For 7 crystals of space group Cm, the band gaps were calculated with revTPSS. The calculations were run in VASP, and the results are collected in the table below. Each crystal structure had first been relaxed using PBE. Mean atomic masses are taken from the formula of each crystal. Whether each of these crystals can actually be made is not shown by such calculations. Some are known only on paper.

| crystal | mean atomic mass (u) | band gap (eV) |
|---|---|---|
| Pd2GeBi | 124 | 0.000 |
| Ga2In4Sb3As3 | 99 | 0.000 |
| Al2GaInSb4 | 91 | 0.376 |
| Ta2NbCN2 | 82 | 0.000 |
| SiGe | 50 | 0.477 |
| Si6GeSn | 45 | 0.252 |
| MnSiCO | 28 | 1.341 |

In general, the band gap falls as the mean atomic mass rises, though not in every case. The tendency does not hold for Al2GaInSb4 and Ta2NbCN2: Al2GaInSb4 has the higher mean atomic mass, 91 u against 82 u, but a larger band gap, 0.376 eV against 0.000 eV.